rev-vdW-DF2 calculations in Quantum ESPRESSO supply the mean nearest-neighbour distance, density of states near the Fermi level and formation energy for the 6 crystals of space group Pmm2 of this table. The column of mean atomic mass is taken from the formula of each crystal.

| crystal | mean atomic mass (u) | mean nearest-neighbour distance (Å) | DOS within 0.2 eV of the Fermi level (states/eV per atom) | formation energy (eV/atom) |
|---|---|---|---|---|
| TaSiC2 | 58.26 | 1.8230 | 0.36 | 0.43 |
| Ga2B2PN3 | 29.26 | 1.7099 | 0.20 | -0.07 |
| Si4GeC3 | 27.63 | 1.9696 | 0.11 | 0.30 |
| GeSn4C3 | 72.94 | 2.2503 | 0.22 | 0.84 |
| GePb4C3 | 117.18 | 2.2964 | 0.46 | 1.10 |
| Al2B2AsN3 | 24.07 | 1.6432 | 0.23 | -0.08 |

The largest mean nearest-neighbour distance is found for GePb4C3 and the smallest for Al2B2AsN3, with 2.2964 Å and 1.6432 Å. The formation energy and the mean nearest-neighbour distance mostly rise together across the table. One exception is TaSiC2. It has a higher formation energy than Si4GeC3, 0.43 eV/atom against 0.30 eV/atom, but a smaller mean nearest-neighbour distance, 1.8230 Å against 1.9696 Å.